I ran HISS calculations in the unnamed code for 9 films that contain phosphorus. The table gives their minimum direct gap, ionisation energy and electron affinity. I took structures that had already been relaxed with HSE06.

\begin{tabular}{lrrrrr}
\hline
crystal & crystal structure & film & minimum direct gap (eV) & ionisation energy (eV) & electron affinity (eV) \\
\hline
Ca2PN3(001) & Cmce & 5.6 Å & 3.63 & 5.03 & 1.41 \\
ZnAlPS(11-20) & R3m & 13.4 Å & 3.14 & 6.64 & 3.71 \\
ZnP2(100) & Pna2\_1 & 9.2 Å & 2.68 & 5.60 & 3.25 \\
In4AsP3(11-20) & P3m1 & 10.5 Å & 2.13 & 5.85 & 3.71 \\
InHgPSe(11-20) & R3m & 8.4 Å & 2.00 & 6.11 & 4.11 \\
Sr2ZnAsP(110) & Cmc2\_1 & 4.1 Å & 1.82 & 3.63 & 1.85 \\
Cd2SiSnP4(100) & I-4 & 8.6 Å & 1.76 & 5.58 & 3.92 \\
MgZn2P2(11-20) & P-3m1 & 9.8 Å & 1.69 & 5.13 & 3.60 \\
Al2Ga3SbP4(11-20) & R3m & 5.9 Å & 0.92 & 5.71 & 4.79 \\
\hline
\end{tabular}

Crystals with a larger electron affinity mostly have a higher ionisation energy as well. It is a tendency, not a strict rule. Al2Ga3SbP4(11-20) is one case that doesn't fit. Its electron affinity of 4.79 eV is larger than the 3.71 eV of ZnAlPS(11-20). Its ionisation energy of 5.71 eV is lower than the 6.64 eV of ZnAlPS(11-20). Al2Ga3SbP4(11-20) has the largest electron affinity in the table, at 4.79 eV. Ca2PN3(001) has the smallest, at 1.41 eV.